# Crystals that contain tantalum: computed Fermi velocity and formation energy

We calculated Fermi velocity and formation energy for 13 crystals that contain tantalum with SCAN in VASP, and the results are collected in the table below.

\begin{tabular}{lrr}
\hline
crystal & mean Fermi velocity (×10⁵ m/s) & formation energy (eV/atom) \\
\hline
TaAs (P6\_3/mmc) & 5.190 & 0.11 \\
Ta3Ni (Cu3Au type) & 3.742 & 0.08 \\
TaSiC2 (P3m1) & 3.417 & 0.05 \\
TaPd (R-3m) & 5.229 & -0.14 \\
TaC (WC type) & 3.937 & -0.20 \\
TaNbC2 (Pmm2) & 3.628 & -0.20 \\
TaPd (P4/nmm) & 4.985 & -0.39 \\
TaRh (P4/nmm) & 3.706 & -0.47 \\
Ta2AlC (R3m) & 6.143 & -0.54 \\
TaVC2 (P4/mmm) & 5.511 & -0.54 \\
TaWN2 (P-6m2) & 5.808 & -0.66 \\
TaPt (P4/nmm) & 5.563 & -0.76 \\
TaIr3 (Cu3Au type) & 6.869 & -0.81 \\
\hline
\end{tabular}

Of all the crystals listed, TaAs has the highest formation energy (0.11 eV/atom) and TaIr3 the lowest (−0.81 eV/atom). Sorting by Fermi velocity mostly sorts by formation energy in reverse: crystals with a higher Fermi velocity generally show a lower formation energy. Compare TaAs with TaNbC2: TaAs has the higher Fermi velocity, 5.190 ×10⁵ m/s against 3.628 ×10⁵ m/s, and still its formation energy is higher, 0.11 eV/atom against −0.20 eV/atom. Look at Ta3Ni and TaRh: with Fermi velocity at 3.742 ×10⁵ m/s and 3.706 ×10⁵ m/s they are close, yet the formation energy is 0.08 eV/atom for one and −0.47 eV/atom for the other.